**Worked example: the density and volume per atom of crystals of space group Pm**

The following table gives calculated values for the density and volume per atom of 15 crystals of space group Pm. The calculations were carried out in VASP 6.6.1 with PBE. We should point out that the mean atomic mass is simply obtained from the formula and was not calculated.

| crystal | density (g/cm³) | mean atomic mass (u) | volume per atom (Å³) |
|---|---|---|---|
| TaCo3Ru3Mo | 11.906 | 94.6 | 13.2 |
| Al3InSb2P2 | 3.954 | 62.7 | 26.3 |
| Cs2LiSbI5Br | 4.020 | 110.9 | 45.8 |
| Ga2InAuSb4 | 6.187 | 117.3 | 31.5 |
| Ta3SbO10 | 6.921 | 58.9 | 14.1 |
| Ni7PtSi3Ge | 8.899 | 63.6 | 11.9 |
| Co4Ni4Si3Ge | 7.840 | 52.3 | 11.1 |
| Si2GeN4 | 3.886 | 26.4 | 11.3 |
| Ga2In3SbAsP3 | 4.821 | 77.4 | 26.6 |
| Co5Ni3Si3Ge5 | 7.412 | 57.4 | 12.9 |
| Co3Ni3Pd2 | 9.636 | 70.7 | 12.2 |
| Au3Pd3Sn2 | 13.242 | 143.4 | 18.0 |
| Nb2SbAsO10 | 4.765 | 38.7 | 13.5 |
| Si2Ge3SnN8 | 4.774 | 36.1 | 12.5 |
| CoPt2IrSi4 | 10.994 | 94.2 | 14.2 |

Among these crystals, the volume per atom is largest for Cs2LiSbI5Br and smallest for Co4Ni4Si3Ge, with values of 45.8 Å³ and 11.1 Å³ respectively. There is a general tendency for the mean atomic mass to be higher where the volume per atom is larger. The tendency does not hold for every pair. Compare Al3InSb2P2 and TaCo3Ru3Mo: Al3InSb2P2 has the larger volume per atom (26.3 Å³ against 13.2 Å³), while its mean atomic mass is lower (62.7 u against 94.6 u). It is useful to divide the table into two groups. For the 6 crystals that contain antimony, the mean volume per atom is 26.3 Å³. For the other crystals it is 13.0 Å³. A word of caution is in order. Calculations like these do not reveal whether all of these crystals can be made, and some are known only on paper.